Listed below are the calculated elastic constant C12, density, elastic constant C11 and volume per atom of 12 crystals of four elements. The calculations were done with SevenNet-0+D3(BJ) in SevenNet.

```
crystal      structure  C12 (GPa)  density (g/cm³)  C11 (GPa)  volume per atom (Å³)
HfSi2SnO8        I-4m2      68.00             6.11     380.82                 10.89
NaLiTa2O6           R3      52.94             7.13     206.31                 11.37
ScTaGe2O8        I-4m2      98.62             6.07     351.23                 11.38
KLiTa2O6            R3      25.74             6.78     172.89                 12.33
La2InFeO6          R-3     154.48             6.83     229.04                 13.24
RbKMnF4           I4mm      18.98             3.45      73.63                 17.55
WMoSe2S2         P-6m2      91.41             7.46     164.19                 18.62
ZrHf2SnS8        I-42m      93.65             5.64     159.48                 20.20
SrZrI2O2          P4mm      33.27             5.68     121.83                 22.63
Mg2GaAgSe4       I-42m      45.28             4.44      62.62                 25.35
AlGa3In2Sb6       P3m1      36.92             5.37      62.27                 30.84
Na4SrTe2F2      P4/mmm      21.02             2.81      35.72                 31.08
```

The highest elastic constant C11 in the table belongs to HfSi2SnO8, with 380.82 GPa, and the lowest elastic constant C11 to Na4SrTe2F2, with 35.72 GPa. In most cases, a higher elastic constant C11 goes together with a smaller volume per atom. ZrHf2SnS8 is an exception to this trend: its elastic constant C11 is higher than that of RbKMnF4 (159.48 GPa against 73.63 GPa), yet its volume per atom is larger (20.20 Å³ against 17.55 Å³). For the 6 crystals that contain oxygen, the mean elastic constant C11 comes to 243.69 GPa. The other crystals give a mean of 92.98 GPa.